Each of the 9 crystals of space group Imm2 that contain nitrogen in the table was calculated with PBEsol using CP2K, and the columns give their formation energy, band gap and lattice parameter a.

```
crystal   formation energy (eV/atom)  band gap (eV)  a (Å)
Ga2B3PN4                       −0.52           0.90   2.92
Al2B3PN4                       −0.89           0.74   2.90
Al2InN3                        −0.98           1.70   3.23
TaVN2                          −1.45           0.00   2.85
TaMoN2                         −1.04           0.00   2.91
TaCrN2                         −1.09           0.00   2.86
TaWN2                          −0.95           0.00   2.89
NaNO2                          −0.95           2.44   3.59
Ga2InN3                        −0.39           0.56   3.30
```

- If we separate the 4 crystals that contain tantalum from the others, their mean band gap is 0.00 eV against 1.27 eV.
- As a rule, though not always, a crystal with a larger lattice parameter a also has a larger band gap.
- The trend does not hold for Ga2InN3 and Ga2B3PN4. With 3.30 Å, Ga2InN3 has the larger lattice parameter a (against 2.92 Å for Ga2B3PN4), but its band gap is smaller: 0.56 eV against 0.90 eV.